**The effective hole mass and minimum direct gap of crystals of two elements**

The table below lists the effective hole mass and minimum direct gap of 9 crystals of two elements. All values were calculated with WC in GPAW. The crystal structures had been relaxed beforehand with a different method, PBEsol.

```
crystal  structure  hole mass (mₑ)  minimum direct gap (eV)
Na2O         Pn-3m             0.9                      0.7
WS3         P4/ncc             1.6                      0.9
CaC2        I4/mmm             2.6                      2.2
SrTe     rock salt             0.3                      2.4
TiO2          Pbcn             1.5                      2.7
Li2O         Pn-3m             2.0                      3.1
ZrO2        Pca2_1             1.9                      4.0
AlN       wurtzite             0.7                      4.1
BeO       wurtzite             0.9                      7.5
```

Among these crystals, BeO reaches the largest minimum direct gap. The crystal with the smallest minimum direct gap is Na2O. In these data, the effective hole mass and the minimum direct gap appear unrelated.